## Calculated density and volume per atom for crystals that contain germanium

Listed below are the density and volume per atom of 9 crystals that contain germanium, as calculated with PBEsol in GPAW 26.7.0. No calculation is involved in the mean atomic mass. It is fixed by the formula.

```
crystal,structure,mean atomic mass (u),density (g/cm³),volume per atom (Å³)
NbReSi2Ge2,Cm,80,9.258,14.365
CaMn2Ge2,I4/mmm,59,5.841,16.786
Ge3C,P2_1/m,57,5.532,17.252
LiLaAu4Ge4,P4mm,122,9.987,20.355
LuIn2Ge,P4/mmm,119,9.232,21.459
GeSnSeS,R3m,76,5.530,22.701
Si5Ge5Pb2,Pm,76,5.253,24.181
SiGeSn2Se8,Cmm2,81,5.436,24.691
SiGe5Sn2,Ama2,79,5.175,25.216
```

In most cases, the crystal with the larger volume per atom has the lower density. LiLaAu4Ge4 and CaMn2Ge2 go against this tendency. With a volume per atom of 20.355 Å³, LiLaAu4Ge4 is above CaMn2Ge2 (16.786 Å³), while the density of LiLaAu4Ge4, 9.987 g/cm³, is higher than that of CaMn2Ge2, 5.841 g/cm³.

Why is LiLaAu4Ge4 the denser one when its volume per atom is larger? Because the mean atomic mass of LiLaAu4Ge4 is 122 u, compared with 59 u for CaMn2Ge2, and this difference outweighs the difference in volume. A further case that runs against the tendency: LuIn2Ge has a larger volume per atom than Ge3C (21.459 Å³ and 17.252 Å³), and still its density is higher, at 9.232 g/cm³ compared with 5.532 g/cm³ for Ge3C. LuIn2Ge is denser than Ge3C even though its atoms take up more room. This comes down to atomic mass alone, with a mean of 119 u for LuIn2Ge against 57 u for Ge3C. Of all crystals here, SiGe5Sn2 comes out with the lowest density, 5.175 g/cm³. At the other end is LiLaAu4Ge4, with 9.987 g/cm³. The mean density is 5.380 g/cm³ for the 3 crystals that contain tin and 7.517 g/cm³ for all others.